The following table gives calculated values of distance to the site's neighbours and change in volume per atom for 18 point defects in crystals that contain gallium. All calculations used LDA and were run in GPAW 26.7.0.

| crystal | crystal structure | defect | mean distance to neighbours (Å) | change in volume (%) |
|---|---|---|---|---|
| Ga6AsP5 | Pm | 16.7% Ge | 2.372 | 0.7 |
| GaAs | Pa-3 | Si-doped, cell of 32 atoms | 2.414 | -0.6 |
| Ga3As2P | Imm2 | Se-doped, cell of 30 atoms | 2.529 | 2.1 |
| Ga3In3As5P | Pmm2 | 10% S | 2.534 | 0.4 |
| Ga2AsP | P-4m2 | 25% Hg | 2.536 | 4.1 |
| GaP | I-4m2 | Se-doped, +2.4% biaxial strain in the (001) plane, cell of 32 atoms | 2.536 | 0.0 |
| Ga5InSb3As3 | P3m1 | Se-doped, cell of 36 atoms | 2.547 | -0.5 |
| Ga2Cu | P4/mmm | Ni-doped, cell of 24 atoms | 2.592 | -1.0 |
| AlGaInAs3 | Pmm2 | Sn-doped, cell of 24 atoms | 2.624 | 3.1 |
| GaInAs2 | R3m | 25% Sn, +0.8% biaxial strain in the (0001) plane | 2.649 | 0.6 |
| Al3Ga4As7 | Cm | Te-doped, cell of 28 atoms | 2.679 | 2.4 |
| YTi2Ga4 | I4/mmm | Si-doped, cell of 28 atoms | 2.725 | -0.5 |
| Al2GaSb3 | P3m1 | 25% Hg | 2.743 | 1.6 |
| GaInSb2 | R3m | 14.3% Sn | 2.794 | 1.0 |
| Ga2InSb3 | I-4m2 | Sn-doped, cell of 30 atoms | 2.797 | 1.0 |
| LiMg2Ga | Heusler | Al-doped, cell of 32 atoms | 2.841 | 0.9 |
| GaCuSe2 | I-42d | Pb-doped, +0.75% biaxial strain in the (001) plane, cell of 32 atoms | 2.850 | 3.3 |
| Sc3Ga3In2 | P-6m2 | 25% Cd | 3.044 | -0.6 |

The change in volume per atom is largest for Ga2AsP with 25% Hg and smallest for Ni-doped Ga2Cu, at 4.1 % and -1.0 % respectively. The change in volume per atom and the distance to the site's neighbours show no clear relation in this table. Averaged over the 3 crystals that contain aluminium, the change in volume per atom is 2.4 %, compared with 0.7 % for the remaining crystals.